## Table of outward shift of the neighbours and maximum shift of a host atom for silicon vacancies

Listed are 9 silicon vacancies with their outward shift of the neighbours and maximum shift of a host atom, all calculated with GFN1-xTB as implemented in tblite.

```
crystal     crystal structure                                                defect  mean outward shift of neighbours (Å)  max. shift of a host atom (Å)
Si5Ge2SnC4                 Cm            Si vacancy (site 1 of 5), cell of 23 atoms                                 0.804                          0.868
Si5Ge6Sn                 Pmm2            Si vacancy (site 1 of 3), cell of 23 atoms                                -0.140                          0.312
Si3Ge5Sn2                 R3m            Si vacancy (site 1 of 3), cell of 29 atoms                                -0.549                          1.960
Si5Sn                  P2_1/m            Si vacancy (site 1 of 5), cell of 23 atoms                                -0.594                          0.838
Si7Ge3                     Cm            Si vacancy (site 1 of 7), cell of 29 atoms                                -0.466                          1.205
Si3Ge7                    R3m            Si vacancy (site 2 of 3), cell of 29 atoms                                -0.136                          0.168
SiGe2Sn                    Cm            Si vacancy (site 3 of 3), cell of 23 atoms                                -0.622                          2.627
Si3Sn                   P-4m2  Si vacancy (next to 2 Si and 2 Sn), cell of 31 atoms                                -0.478                          1.840
Si7SnC8                    Pm            Si vacancy (site 1 of 7), cell of 31 atoms                                 0.249                          0.299
```

As a rule, though not strictly, the maximum shift of a host atom falls as the outward shift of the neighbours rises in this table. Compare the Si vacancy in Si5Ge2SnC4 with the Si vacancy in Si5Ge6Sn: the outward shift of the neighbours is 0.804 Å against -0.140 Å, while the maximum shift of a host atom is 0.868 Å against 0.312 Å, so the maximum shift of a host atom of the Si vacancy in Si5Ge2SnC4 is larger despite its larger outward shift of the neighbours. The Si vacancy in Si5Ge2SnC4 has the largest outward shift of the neighbours in the table (0.804 Å), and the Si vacancy in SiGe2Sn has the smallest outward shift of the neighbours (-0.622 Å).